### A survey of longitudinal speed of sound, Young's modulus and lattice parameter a in crystals with the Heusler structure

For 18 crystals with the Heusler structure, we collect here the longitudinal speed of sound, Young's modulus and lattice parameter a as calculated with PET-OMAD-S using UPET.

```
crystal,longitudinal speed of sound (km/s),Young's modulus (GPa),a (Å)
Y2AgAu,3.686,82.1,7.12
Y2ZnCu,4.240,81.9,6.95
YPd2Sn,4.031,75.4,6.69
HfAlAu2,3.482,59.0,6.54
ScInPd2,4.398,103.0,6.48
Sc2NiPd,5.059,107.0,6.40
HfAlPd2,4.189,68.7,6.35
TaWMo2,5.094,250.5,6.33
NbWMo2,5.455,242.2,6.33
LuNi2Sn,4.119,116.7,6.32
ScAlPd2,4.873,95.9,6.30
RuWMo2,5.420,220.5,6.22
NbAlRu2,6.532,319.1,6.12
RuWGe2,4.863,158.3,6.12
MgNi2Sn,4.931,129.8,6.09
ZrGaNi2,4.728,72.7,6.03
TiAlRu2,6.267,249.7,6.02
LiCo2Ge,6.171,247.6,5.52
```

Looking down the table, the crystals with a larger lattice parameter a mostly show a lower longitudinal speed of sound. Not every crystal follows this pattern. Compare NbWMo2 and ZrGaNi2, whose lattice parameter a values are 6.33 Å and 6.03 Å, respectively. Although the lattice parameter a of NbWMo2 is larger, its longitudinal speed of sound (5.455 km/s) is higher than that of ZrGaNi2 (4.728 km/s).

The tendency fails for Sc2NiPd and LuNi2Sn too. Here Sc2NiPd is the one with the larger lattice parameter a, 6.40 Å as opposed to 6.32 Å, while its longitudinal speed of sound is higher than that of LuNi2Sn (5.059 km/s and 4.119 km/s). Among these crystals, Y2AgAu has the largest lattice parameter a at 7.12 Å, while LiCo2Ge has the smallest at 5.52 Å. Compare NbWMo2 (lattice parameter a 6.33 Å, longitudinal speed of sound 5.455 km/s) with LuNi2Sn (lattice parameter a 6.32 Å, longitudinal speed of sound 4.119 km/s): nearly equal in lattice parameter a, yet clearly apart in longitudinal speed of sound. Taken as a group, the 3 crystals that contain yttrium show a mean lattice parameter a of 6.92 Å. For the remaining crystals the mean is 6.21 Å.